# Calculated volume per atom and lattice parameter c of crystals of space group Aem2

We look at 7 crystals of space group Aem2. The table gives their volume per atom and lattice parameter c. The values were calculated in GPAW with r2SCAN. Note the mean atomic mass column. It is taken from the formula, not from the calculations.

| crystal | volume per atom (Å³) | mean atomic mass (u) | c (Å) |
|---|---|---|---|
| GaIn | 23.9 | 92 | 8.039 |
| GaCuSiSe4 | 23.4 | 68 | 10.383 |
| Cu2ZnSnS4 | 20.1 | 55 | 10.787 |
| In2CdS4 | 26.0 | 67 | 11.204 |
| CdGeAs2 | 25.4 | 84 | 11.545 |
| ZnCu2GeTe4 | 27.1 | 97 | 11.978 |
| ZnCu2PbTe4 | 29.5 | 114 | 12.361 |

ZnCu2PbTe4 has the largest volume per atom in the table, 29.5 Å³. The smallest volume per atom belongs to Cu2ZnSnS4, with 20.1 Å³. There is a trend. A larger lattice parameter c tends to go with a larger volume per atom. Compare Cu2ZnSnS4 and GaIn. The lattice parameter c is larger for Cu2ZnSnS4, 10.787 Å against 8.039 Å. Still, the volume per atom of Cu2ZnSnS4 is smaller, 20.1 Å³ against 23.9 Å³. Keep in mind that calculations of this kind cannot tell us whether every crystal here can be made. Some are known only on paper.